# A table of films with (001) faces with electron affinity and minimum direct gap

The electron affinity and minimum direct gap below are computed values. We got them with HSE06 in VASP, for 13 films with (001) faces. The structures weren't relaxed with the same method. That was done beforehand with PBE.

```
crystal,crystal structure,film,electron affinity (eV),minimum direct gap (eV)
ZrTiO4(001),P2_1,10.3 Å,1.4,3.9
SnO2(001),rutile,6.5 Å,5.9,2.2
HfTiO4(001),P2/c,7.7 Å,3.3,3.8
Rb2KF3(001),–,"8 Å, Rb at the surface",0.8,6.2
RbBH4(001),F-43m,13.9 Å,0.8,6.7
PbS(001),rock salt,15.0 Å,3.4,1.4
OsS2(001),Pa-3,11.3 Å,4.4,1.2
SiO2(001),P4_12_12,5.3 Å,4.3,5.0
Ge(001),P4_32_12,"7.1 Å, H-capped",3.5,2.2
PbTe(001),rock salt,16.4 Å,3.7,1.3
PbF2(001),Pnma,11.5 Å,1.8,5.8
SrO(001),rock salt,10.4 Å,1.2,3.4
GaN(001),rock salt,8.5 Å,4.0,2.7
```

Put the minimum direct gap next to the electron affinity. Mostly, when one goes up, the other goes down. Here's an exception. The minimum direct gap of SiO2(001), 5.0 eV, is larger than the 1.4 eV of PbS(001). Even so, the electron affinity of SiO2(001) is larger: 4.3 eV, where PbS(001) has 3.4 eV.

Another exception is SnO2(001) and PbTe(001). Of the two, SnO2(001) has the larger minimum direct gap, 2.2 eV to 1.3 eV. Yet the electron affinity of SnO2(001) is larger, 5.9 eV to 3.7 eV. For the minimum direct gap, the two ends are RbBH4(001) at 6.7 eV and OsS2(001) at 1.2 eV.